Below you will find density of states near the Fermi level, net spin moment per atom, Fermi velocity and degree of spin polarisation near the Fermi level of 8 crystals with the half-Heusler structure. The numbers come from PBE calculations run in SIESTA 5.4.2. We did not relax the structures in this step. That had already been done with PBEsol.

```
crystal	DOS within 0.2 eV of the Fermi level (states/eV per atom)	net moment per atom (μB)	mean Fermi velocity (×10⁵ m/s)	degree of spin polarisation (%)
MnNiSb	0.24	1.33	8.314	98
MnPdSb	0.28	1.35	8.007	52
MnPtSb	0.27	1.34	7.815	72
AlCoCu	0.96	0.21	2.724	38
CoCuPt	1.22	0.75	2.232	76
NiCuPt	1.43	0.32	1.745	77
VNiP	0.82	0.62	1.706	64
VNiSi	1.29	0.30	1.387	84
```

- The net spin moment per atom is largest for MnPdSb, at 1.35 μB, and smallest for AlCoCu, at 0.21 μB.
- Sorting by net spin moment per atom mostly sorts by density of states near the Fermi level in reverse: crystals with a larger net spin moment per atom generally show a lower density of states near the Fermi level.
- Compare MnPdSb with MnNiSb: MnPdSb has the larger net spin moment per atom, 1.35 μB against 1.33 μB, and still its density of states near the Fermi level is higher, 0.28 states/eV per atom against 0.24 states/eV per atom.
- Likewise, NiCuPt has a larger net spin moment per atom than AlCoCu (0.32 μB against 0.21 μB), but a density of states near the Fermi level that is higher (1.43 states/eV per atom against 0.96 states/eV per atom).
- Moving down the group along MnNiSb 1.33 μB, MnPdSb 1.35 μB, MnPtSb 1.34 μB gives no steady trend in the net spin moment per atom.